# Calculated work function, surface energy and density of states near the Fermi level of films with (11-20) faces

This table gives the work function, surface energy and density of states near the Fermi level of 14 films with (11-20) faces, as obtained from PBEsol calculations carried out in GPAW.

```
crystal            crystal structure   film  work function (eV)  surface energy (J/m²)  DOS within 0.2 eV of the Fermi level (states/eV per atom)
Zr2CN(11-20)                    R-3m  8.2 Å                 3.1                   3.21                                                       0.27
TaC(11-20)                   WC type  6.0 Å                 4.0                   2.87                                                       0.48
Zr2CS(11-20)                P6_3/mmc  5.1 Å                 3.5                   2.44                                                       0.45
Ti2O(11-20)                CdI2 type  4.4 Å                 3.3                   2.32                                                       0.97
NiMoP2(11-20)               P6_3/mmc  8.3 Å                 4.8                   2.22                                                       0.57
HfAs(11-20)                 P6_3/mmc  5.6 Å                 4.1                   1.69                                                       0.44
Zr4AlPb(11-20)                 P-6m2  5.0 Å                 4.1                   1.52                                                       1.39
NbMoAs2(11-20)                 P-6m2  7.9 Å                 4.3                   1.41                                                       0.80
TaSnS2(11-20)               P6_3/mmc  6.6 Å                 4.2                   1.20                                                       0.28
Ag6Au(11-20)                     R-3  7.6 Å                 4.2                   1.17                                                       0.25
Ni2BiAs(11-20)                 P-6m2  7.6 Å                 4.6                   0.94                                                       0.64
V2Te2S(11-20)                  P-6m2  3.8 Å                 5.1                   0.77                                                       0.88
CrCuSe2(11-20)                   R3m  5.5 Å                 5.0                   0.60                                                       0.44
AuGe2SbTe5(11-20)               P3m1  6.4 Å                 4.5                   0.39                                                       0.37
```

In most cases, a higher surface energy goes together with a smaller work function. NiMoP2(11-20) is an exception to this trend: its surface energy is higher than that of Ag6Au(11-20) (2.22 J/m² against 1.17 J/m²), yet its work function is larger (4.8 eV against 4.2 eV).